### The maximum zone-centre phonon frequency without LO shift and effective electron mass of crystals of three elements from calculation

Here we turn to 10 crystals of three elements. Their maximum zone-centre phonon frequency without LO shift and effective electron mass, as listed in the table, come from calculations with revPBE+D3(BJ) performed in CP2K 2026.2.

| crystal | max. phonon at Γ, no LO shift (cm⁻¹) | electron mass (mₑ) |
|---|---|---|
| TlPbBr3 (cubic perovskite) | 113.52 | 0.185 |
| GaB3P4 (P-43m) | 736.75 | 0.221 |
| TlAsI4 (Cmmm) | 178.53 | 0.242 |
| ZnSiN2 (P3m1) | 1028.83 | 0.251 |
| AlInO3 (R32) | 678.69 | 0.263 |
| TlSbI4 (Cmmm) | 148.66 | 0.280 |
| TlBiI4 (Cmmm) | 124.65 | 0.303 |
| Al3As2P (P3m1) | 449.38 | 0.324 |
| CaSeO4 (F-43m) | 841.20 | 0.415 |
| RbAgO (P4/nmm) | 541.36 | 0.522 |

The effective electron mass gives little indication of the maximum zone-centre phonon frequency without LO shift here. The largest effective electron mass in the table, 0.522 mₑ, belongs to RbAgO, whereas TlPbBr3 has the smallest, 0.185 mₑ.